In this round I calculated density and mean nearest-neighbour distance for 8 crystals of space group P3m1 using VASP 6.6.1 with PBEsol, and I list the values here. Mean atomic masses follow from the formulas alone. They are not output of the calculations.

```
crystal     density (g/cm³)  mean nearest-neighbour distance (Å)  mean atomic mass (u)
HgSnPbS3               7.44                                2.824                   104
In3Ag5Au4             12.93                                2.822                   139
SiSn3Pb2               6.47                                2.743                   133
VMnPbAs                9.50                                2.523                    97
Si8Ge3Sn               3.59                                2.390                    47
Ta5Ge3PbC3            10.67                                2.272                   114
W5MoN6                13.13                                1.986                    92
NbSi5C6                3.85                                1.907                    25
```

- On the whole, a larger mean nearest-neighbour distance is mostly found in the crystals whose mean atomic mass is higher.
- The trend fails for SiSn3Pb2 and HgSnPbS3. SiSn3Pb2 leads in mean atomic mass, 133 u to 104 u, and yet its mean nearest-neighbour distance of 2.743 Å is smaller than the 2.824 Å of HgSnPbS3.
- Of the crystals in the table, HgSnPbS3 has the largest mean nearest-neighbour distance (2.824 Å) and NbSi5C6 the smallest mean nearest-neighbour distance (1.907 Å).